**Calculated mean nearest-neighbour distance and work function for films with (001) faces**

The table below lists 14 films with (001) faces with their mean nearest-neighbour distance and work function. All values were calculated with PBE in Quantum ESPRESSO.

| crystal | crystal structure | film | mean nearest-neighbour distance (Å) | work function (eV) |
|---|---|---|---|---|
| TiN(001) | rock salt | 17.0 Å | 2.0927 | 2.94 |
| Ti2O3(001) | Pnma | 12.3 Å | 2.0004 | 3.45 |
| Nb(001) | bcc | 16.5 Å | 2.8112 | 3.58 |
| Al12W(001) | Im-3 | 7.6 Å | 2.6892 | 4.06 |
| W(001) | bcc | 11.2 Å | 2.6962 | 4.10 |
| AuSn4(001) | Ccce | 9.8 Å | 2.8263 | 4.30 |
| CoNiCu3(001) | – | 13 Å, Co at the surface | 2.4748 | 4.37 |
| CuAuSn2(001) | Pnnm | 8.7 Å | 2.7074 | 4.41 |
| Al4Ni3(001) | C2/m | 9.1 Å | 2.4007 | 4.44 |
| Tc(001) | fcc | 11.6 Å | 2.6597 | 4.52 |
| InTe(001) | rock salt | 15.7 Å | 3.1077 | 4.52 |
| Ti2FeS4(001) | C2/m | 10.5 Å | 2.3736 | 4.55 |
| Cr3Se4(001) | C2/m | 17.2 Å | 2.4928 | 4.86 |
| NiCu3Pt(001) | – | 13 Å, Pt at the surface | 2.5090 | 5.31 |

Looking at the mean nearest-neighbour distance column, the values range from 2.0004 Å for Ti2O3(001) up to 3.1077 Å for InTe(001). For these crystals, the mean nearest-neighbour distance and the work function appear to be unrelated.